Calculated density of states near the Fermi level and surface energy of films that contain titanium

The table below lists the density of states near the Fermi level and surface energy of 10 films that contain titanium, calculated with PBEsol in CP2K.

```
crystal          crystal structure    film  DOS within 0.2 eV of the Fermi level (states/eV per atom)  surface energy (J/m²)
Ti2AlPt2As(100)             Pmn2_1   3.9 Å                                                        0.8                   1.73
TiNiGe2(100)                Pmn2_1   5.8 Å                                                        0.8                   1.29
HfTiAg(100)                   I4mm   6.1 Å                                                        1.3                   1.99
TiN(110)                 rock salt  10.4 Å                                                        0.4                   3.03
TiPdSi2(010)                Pmc2_1  14.3 Å                                                        0.6                   1.64
HfTiSi2(010)                Pmc2_1  15.3 Å                                                        0.6                   2.65
TiCrN2(110)                 P4/mmm   8.3 Å                                                        0.4                   1.46
HfTi3N2(010)                  Amm2  13.9 Å                                                        0.7                   2.42
TiGeSb(100)                 P4/nmm   5.5 Å                                                        0.9                   1.48
Ti3Nb(100)                  I4/mmm   3.9 Å                                                        1.5                   1.82
```

The surface energy ranges from 1.29 J/m² for TiNiGe2(100) to 3.03 J/m² for TiN(110). Comparing the density of states near the Fermi level with the surface energy across the table reveals no clear pattern. The mean surface energy is 2.35 J/m² among the 3 crystals that contain hafnium and 1.78 J/m² among those that do not.